Listed below are 13 films that contain vanadium together with their work function, surface energy and density of states near the Fermi level. Each value comes from a calculation with PBEsol in Quantum ESPRESSO.

| crystal | crystal structure | film | work function (eV) | surface energy (J/m²) | DOS within 0.2 eV of the Fermi level (states/eV per atom) |
|---|---|---|---|---|---|
| VCoSi(010) | Pnma | 5.3 Å | 4.79 | 3.30 | 1.438 |
| V3B4(100) | Immm | 4.4 Å | 4.75 | 4.20 | 0.571 |
| VCo2MoSi2(100) | Pmn2_1 | 3.5 Å | 4.74 | 2.97 | 1.204 |
| TiVO4(100) | I-4m2 | 3.7 Å | 4.72 | 0.52 | 0.552 |
| V3Co2RuSi3(100) | Imm2 | 3.9 Å | 4.47 | 2.11 | 1.126 |
| NbV2Si6(001) | C222 | 19.2 Å | 4.34 | 2.46 | 0.598 |
| V2WC3(10-10) | P-62c | 12.8 Å | 4.17 | 3.22 | 0.714 |
| TiVC2(110) | P4/mmm | 16.8 Å | 4.17 | 1.55 | 0.370 |
| VN(11-20) | WC type | 6.8 Å | 4.15 | 3.68 | 0.668 |
| NbVCN(11-20) | P3m1 | 5.8 Å | 3.99 | 2.91 | 0.780 |
| TiVSi2(010) | Cmmm | 6.3 Å | 3.92 | 1.51 | 0.987 |
| V2AlC(10-10) | P6_3/mmc | 12.5 Å | 3.90 | 3.40 | 0.718 |
| NbVN2(100) | Imm2 | 4.3 Å | 3.86 | 3.24 | 0.836 |

At the upper end of the surface energy values is V3B4(100), with 4.20 J/m². At the lower end is TiVO4(100), with 0.52 J/m². Knowing the density of states near the Fermi level of a crystal in this table says little about its surface energy. The mean surface energy is 1.19 J/m² for the 3 crystals that contain titanium, and 3.15 J/m² for all the others.